The table below lists the band gap, minimum optical phonon frequency and bulk modulus of 7 crystals of four elements. I calculated all values with PBEsol in VASP.

| crystal | band gap (eV) | min. optical phonon at Γ (cm⁻¹) | bulk modulus (GPa) |
|---|---|---|---|
| MgZnCdTe3 (P6_3mc) | 0.957 | 13 | 41.4 |
| AlGa2In2Sb5 (R3m) | 0.000 | 26 | 47.5 |
| Y2AlInN4 (P2/m) | 1.434 | 35 | 183.9 |
| NaSc2AgO4 (C2/m) | 2.281 | 46 | 102.0 |
| Al2Ga2B3As7 (I-4m2) | 0.556 | 52 | 91.7 |
| Zr4CoIr3Sb4 (P-43m) | 1.253 | 102 | 160.3 |
| TiCo2MoSi2 (Pmc2_1) | 0.000 | 151 | 231.4 |

Here the band gap and the minimum optical phonon frequency appear to go their own ways.

I should mention that PBEsol usually gives band gaps smaller than those found by measurement.